The following table gives calculated mean nearest-neighbour distance and Poisson's ratio for 12 crystals that contain selenium. The calculations used PET-MAD-S 1.6 and were carried out with UPET.

| crystal | structure | mean nearest-neighbour distance (Å) | Poisson's ratio |
|---|---|---|---|
| Zn4SeO7 | F-43m | 1.85 | 0.3944 |
| Hg4Te3Se | I-42m | 2.76 | 0.3653 |
| Mg6SeS5 | P31m | 2.46 | 0.3446 |
| Pd4Bi4TeSe3 | R3 | 2.71 | 0.3419 |
| Pb3Se2S | Immm | 3.03 | 0.2963 |
| Zn4Te2SeS | Cm | 2.45 | 0.2923 |
| SrSeO3 | P2_1/m | 1.89 | 0.2871 |
| Sn2Pb4TeSe2S3 | Cm | 2.86 | 0.2796 |
| Cs2TiAg2Se4 | P4_2/mcm | 2.76 | 0.2684 |
| ZrSnSe4 | Imma | 2.70 | 0.2570 |
| Sn2SeS3 | R-3m | 2.60 | 0.2530 |
| Ge7Te6Se | R3 | 2.75 | 0.1940 |

- The Poisson's ratio ranges from 0.1940 for Ge7Te6Se to 0.3944 for Zn4SeO7.
- These data do not suggest a clear dependence of the mean nearest-neighbour distance on the Poisson's ratio.
- Zn4Te2SeS and SrSeO3 differ little in the Poisson's ratio, at 0.2923 and 0.2871, but their mean nearest-neighbour distance, 2.45 Å and 1.89 Å, is distinctly different.

Whether all of these crystals can be made is beyond what such calculations show, and some of them exist only on paper.